Calculated values of distance to the site's neighbours and change in volume per atom for point defects in crystals that contain strontium

The distance to the site's neighbours and change in volume per atom of 9 point defects in crystals that contain strontium were computed at the PET-OMat-S+D3(BJ) level with UPET. The table below gives the results.

```json
[
  {"crystal": "SrSnNCl", "crystal structure": "R3m", "defect": "25% Tl", "mean distance to neighbours (Å)": 2.90, "change in volume (%)": -2.30},
  {"crystal": "Sr2GeS4", "crystal structure": "P2_1/m", "defect": "Ca-doped, cell of 28 atoms", "mean distance to neighbours (Å)": 2.96, "change in volume (%)": -1.16},
  {"crystal": "SrHfO3", "crystal structure": "Pnma", "defect": "25% Ta", "mean distance to neighbours (Å)": 2.03, "change in volume (%)": -0.77},
  {"crystal": "SrTiO3", "crystal structure": "cubic perovskite", "defect": "25% V", "mean distance to neighbours (Å)": 1.95, "change in volume (%)": -0.65},
  {"crystal": "BaSrF4", "crystal structure": "R-3m", "defect": "K-doped, cell of 24 atoms", "mean distance to neighbours (Å)": 2.74, "change in volume (%)": 0.12},
  {"crystal": "SrBe3O4", "crystal structure": "P-62c", "defect": "K-doped, cell of 48 atoms", "mean distance to neighbours (Å)": 2.90, "change in volume (%)": 0.37},
  {"crystal": "SrSe", "crystal structure": "rock salt", "defect": "As-doped, cell of 32 atoms", "mean distance to neighbours (Å)": 3.07, "change in volume (%)": 0.76},
  {"crystal": "SrSnO3", "crystal structure": "R-3", "defect": "In-doped, cell of 30 atoms", "mean distance to neighbours (Å)": 2.20, "change in volume (%)": 0.86},
  {"crystal": "SrLi3GaTe4", "crystal structure": "P-43m", "defect": "Hg-doped, cell of 36 atoms", "mean distance to neighbours (Å)": 2.85, "change in volume (%)": 2.03}
]
```

In this set, the distance to the site's neighbours did not follow the change in volume per atom in any clear way. Of all entries, Hg-doped SrLi3GaTe4 gave the largest change in volume per atom (2.03 %) and SrSnNCl with 25% Tl the smallest (-2.30 %).